Table of volume per atom and effective electron mass for crystals that contain oxygen

I ran PBE calculations in CP2K 2026.2 on 11 crystals that contain oxygen to get their volume per atom and effective electron mass. The table gives the results.

| crystal | structure | volume per atom (Å³) | electron mass (mₑ) |
|---|---|---|---|
| La2Si2O7 | Fd-3m | 11.7 | 0.3 |
| LuGaAg2O4 | P-1 | 14.3 | 0.4 |
| SrMgHfTiO6 | Pmmm | 12.8 | 0.4 |
| SiAs2O7 | P2_1/c | 11.1 | 0.4 |
| Sr2ZrGeO6 | C2/m | 13.0 | 0.4 |
| LaScO3 | P-6m2 | 19.0 | 0.5 |
| SrCaTi2O6 | P4/mmm | 12.0 | 0.6 |
| La2SO2 | P-3m1 | 20.1 | 0.8 |
| CaTiO3 | Amm2 | 12.0 | 0.8 |
| La2AlGaO6 | R-3 | 11.8 | 0.9 |
| LuScTa2O8 | P2 | 12.2 | 1.9 |

LuScTa2O8 has the largest effective electron mass in the table, 1.9 mₑ, and La2Si2O7 the smallest, 0.3 mₑ. In this set the effective electron mass does not follow the volume per atom in any clear way. I note that SrCaTi2O6 and LuScTa2O8 share nearly the same volume per atom (12.0 Å³, 12.2 Å³) but differ clearly in effective electron mass (0.6 mₑ, 1.9 mₑ).